### Crystals of four elements, calculated density, formation energy and volume per atom

The 14 crystals of four elements in the table come with their density, formation energy and volume per atom. These are PET-OMat-S+D3(BJ) results from UPET. The column for mean atomic mass comes from the formula alone.

| crystal | mean atomic mass (u) | density (g/cm³) | formation energy (eV/atom) | volume per atom (Å³) |
|---|---|---|---|---|
| Sc6GaIn2N9 (P-31m) | 39 | 5.635 | -1.3821 | 11.4 |
| Al2GaSbP2 (I-4m2) | 51 | 3.711 | -0.2904 | 22.9 |
| La3Sc2InN6 (P3m1) | 59 | 6.615 | -1.3000 | 14.8 |
| Al7GaTe4Se4 (R3m) | 68 | 4.115 | -0.4297 | 27.4 |
| HfSn2SeS5 (Cm) | 73 | 5.267 | -0.8446 | 22.9 |
| Ga4Sb2AsP (P-4m2) | 79 | 5.206 | -0.1679 | 25.1 |
| Hf2BrN2Cl (Pmm2) | 83 | 6.919 | -1.9867 | 20.0 |
| Hf2Sn3Se5S5 (P3m1) | 85 | 5.903 | -0.8902 | 23.8 |
| Cd5TeSeS3 (Imm2) | 86 | 5.199 | -0.5743 | 27.6 |
| ZnCdHgSe3 (P3m1) | 103 | 6.333 | -0.4263 | 26.9 |
| Zn2BeHgTe4 (C2) | 106 | 6.298 | -0.2637 | 28.0 |
| Sc2Bi2Te3Se3 (Cm) | 113 | 6.580 | -0.7472 | 28.5 |
| Bi6Te3Se4S2 (Cm) | 134 | 7.603 | -0.3158 | 29.4 |
| CdHg3Te3Se (Cm) | 147 | 7.275 | -0.1727 | 33.5 |

On the whole, the volume per atom is larger in crystals whose mean atomic mass is higher. Compare Hf2BrN2Cl (mean atomic mass 83 u, volume per atom 20.0 Å³) with Al7GaTe4Se4 (mean atomic mass 68 u, volume per atom 27.4 Å³). Here the crystal with the higher mean atomic mass has the smaller volume per atom. Of all entries, CdHg3Te3Se has the largest volume per atom, 33.5 Å³. Sc6GaIn2N9 has the smallest one, 11.4 Å³.